Calculated defect formation energy and maximum shift of a host atom of point defects in crystals that contain iron

UPET was used with PET-OMat-S to calculate the defect formation energy and maximum shift of a host atom of the 19 point defects in crystals that contain iron tabulated below.

```
crystal	crystal structure	defect	defect formation energy (eV)	max. shift of a host atom (Å)
FeCoPd	Imm2	Pd-on-Co antisite, cell of 27 atoms	-0.20	0.05
MnFe3	P4/mmm	H interstitial, +1% biaxial strain in the (001) plane, cell of 33 atoms	0.12	0.05
Fe2CoNi4Pd	Pmmm	Ni-on-Fe antisite, cell of 32 atoms	0.38	0.02
Al2Fe3Mo3C2	P-4m2	Mo-on-Fe antisite (10-fold site), cell of 30 atoms	0.47	0.10
Fe6NiPt	Fm-3m	Fe-on-Ni antisite, cell of 32 atoms	0.50	0.01
GaFe3Co4	P4/mmm	Ga-on-Co antisite, cell of 32 atoms	0.58	0.09
NaFeAs	P4/nmm	Na vacancy, cell of 23 atoms	0.64	0.10
FeCo2Si	Heusler	Co vacancy, cell of 31 atoms	0.87	0.16
FeNiSb2S2	Pm	Fe vacancy, cell of 23 atoms	0.90	0.18
LiFeP	P4/nmm	Fe-on-Li antisite, cell of 24 atoms	1.42	0.10
MnFePd6	Fm-3m	Pd vacancy, cell of 31 atoms	1.56	0.06
Fe2Ni	I4/mmm	Fe vacancy, −0.5% biaxial strain in the (001) plane, cell of 26 atoms	1.59	0.15
TaFe2	cubic Laves	Ta-on-Fe antisite, cell of 24 atoms	1.62	0.07
BaAl9Fe2	P6/mmm	Al vacancy (10-fold site), cell of 23 atoms	1.91	0.09
FeSe2	Pnnm	Cu interstitial, cell of 25 atoms	2.02	0.17
HfFeGe	P-62m	Ge vacancy (next to 3 Fe and 6 Hf), cell of 26 atoms	2.96	0.16
LaFeSi	P4/nmm	Si vacancy, cell of 23 atoms	3.71	0.12
CaFe2As2	I4/mmm	As interstitial, cell of 26 atoms	3.84	0.60
FeAs2	Pnnm	Ar interstitial, cell of 25 atoms	7.78	1.55
```

Crystals with a larger maximum shift of a host atom generally also have a higher defect formation energy, although the pattern is not without exceptions. The Co vacancy in FeCo2Si and the Al vacancy in BaAl9Fe2 go against this tendency. The maximum shift of a host atom of the Co vacancy in FeCo2Si is larger (0.16 Å compared with 0.09 Å), but its defect formation energy, at 0.87 eV, is lower than the 1.91 eV of the Al vacancy in BaAl9Fe2. The largest maximum shift of a host atom in the table belongs to the Ar interstitial in FeAs2 (1.55 Å), and the smallest to the Fe-on-Ni antisite in Fe6NiPt (0.01 Å). Taking only the 3 crystals that contain arsenic, the mean maximum shift of a host atom comes to 0.75 Å. The other crystals give a mean of 0.10 Å.

Defect energies are given for neutral defects, with atoms exchanged with the pure elements.